**Calculated work function and density of states near the Fermi level of films that contain silicon**

The work function and density of states near the Fermi level of 13 films that contain silicon are collected here. Each value is the result of a calculation with AM05 in Quantum ESPRESSO 7.5. The structures come from an earlier relaxation with PBEsol.

```
crystal          crystal structure                    film  work function (eV)  DOS within 0.2 eV of the Fermi level (states/eV per atom)
CsSi(001)                     Cmcm                   5.8 Å               2.452                                                       1.04
CoSi2(111)                fluorite                   9.2 Å               5.158                                                       0.66
FeNi2SiGe2(110)                  –  8 Å, Fe at the surface               4.508                                                       0.62
BeCo2Si(110)               Heusler                   7.5 Å               5.078                                                       0.62
WSi2(001)                   I4/mmm                   7.8 Å               4.465                                                       0.61
HfTiSi2(100)                Pmn2_1                   7.4 Å               3.725                                                       0.59
MoSi2(100)                  I4/mmm                   8.0 Å               4.751                                                       0.57
IrRuSiGe(110)                 P4mm                  10.3 Å               4.844                                                       0.51
Mg2PtSi(10-10)                   –  7 Å, Mg at the surface               3.577                                                       0.46
MgInPtSi(10-10)                  –  7 Å, In at the surface               4.211                                                       0.43
PdPtSi2(100)                Pmn2_1                   5.3 Å               4.657                                                       0.41
PtSi(010)                     Pnma                  10.8 Å               4.884                                                       0.32
NiSiGe(110)                      –  8 Å, Si at the surface               4.644                                                       0.28
```

Between the work function and the density of states near the Fermi level, this table shows no clear connection. Among these crystals, CsSi(001) has the highest density of states near the Fermi level (1.04 states/eV per atom) and NiSiGe(110) the lowest density of states near the Fermi level (0.28 states/eV per atom).